### Mean nearest-neighbour distances for crystals that contain selenium

Calculations with MACE-MPA-0 in MACE 0.3.16 gave the mean nearest-neighbour distances shown here. The set covers 9 crystals that contain selenium. Mean atomic mass is a property of the formula, not an output of the calculations.

```json
[
  {"crystal": "Zn5Se2S3 (Cm)", "mean atomic mass (u)": 58, "mean nearest-neighbour distance (Å)": 2.385},
  {"crystal": "ZnCd2HgSe4 (Pm)", "mean atomic mass (u)": 101, "mean nearest-neighbour distance (Å)": 2.599},
  {"crystal": "Si3GeSeN4O (P1)", "mean atomic mass (u)": 31, "mean nearest-neighbour distance (Å)": 1.785},
  {"crystal": "Mg4Se3S (R3m)", "mean atomic mass (u)": 46, "mean nearest-neighbour distance (Å)": 2.552},
  {"crystal": "Al2SeO2 (I4/mmm)", "mean atomic mass (u)": 33, "mean nearest-neighbour distance (Å)": 2.132},
  {"crystal": "CdPb3Te2Se2 (Cm)", "mean atomic mass (u)": 143, "mean nearest-neighbour distance (Å)": 3.050},
  {"crystal": "Ga2CdSe4 (I-4)", "mean atomic mass (u)": 81, "mean nearest-neighbour distance (Å)": 2.495},
  {"crystal": "Cu2SeO5 (C2/m)", "mean atomic mass (u)": 36, "mean nearest-neighbour distance (Å)": 1.775},
  {"crystal": "NaNbSe2 (P6_3/mmc)", "mean atomic mass (u)": 68, "mean nearest-neighbour distance (Å)": 2.720}
]
```

The mean nearest-neighbour distance is largest for CdPb3Te2Se2 and smallest for Cu2SeO5. The two values are 3.050 Å and 1.775 Å. A larger mean nearest-neighbour distance usually goes with a higher mean atomic mass in this table. Si3GeSeN4O goes against this. Its mean nearest-neighbour distance is larger than that of Cu2SeO5 (1.785 Å against 1.775 Å). Yet its mean atomic mass is lower (31 u against 36 u). ZnCd2HgSe4 and Mg4Se3S have nearly the same mean nearest-neighbour distance, 2.599 Å and 2.552 Å. Their mean atomic mass differs clearly: 101 u against 46 u.